Computed ionisation energy and electron affinity for a set of sheets that contain hafnium

The table below collects the calculated ionisation energy and electron affinity of 8 sheets that contain hafnium, obtained with LDA in SIESTA 5.4.2. All structures had first been relaxed with PBE+D3(BJ).

```
crystal                        form  ionisation energy (eV)  electron affinity (eV)
HfSnS4                 single layer                    6.60                     6.5
Zr2HfSe6                   2 layers                    5.70                     5.4
HfSe2       turned 180°, Se over Se                    6.44                     5.9
ZrHf2Se6               single layer                    5.83                     5.4
HfPtSe4                single layer                    5.52                     4.9
ZrHf4S10               single layer                    6.41                     5.4
HfSn2Se6                   2 layers                    6.03                     5.9
Zr2HfSnSe8             single layer                    5.87                     5.8
```

With 6.60 eV, HfSnS4 has the highest ionisation energy in the table, and HfPtSe4 has the lowest, at 5.52 eV. Where the electron affinity is larger, the ionisation energy is usually higher too. One exception is Zr2HfSnSe8: its electron affinity is larger than that of ZrHf4S10 (5.8 eV against 5.4 eV), yet its ionisation energy, 5.87 eV, is lower than that of ZrHf4S10, 6.41 eV.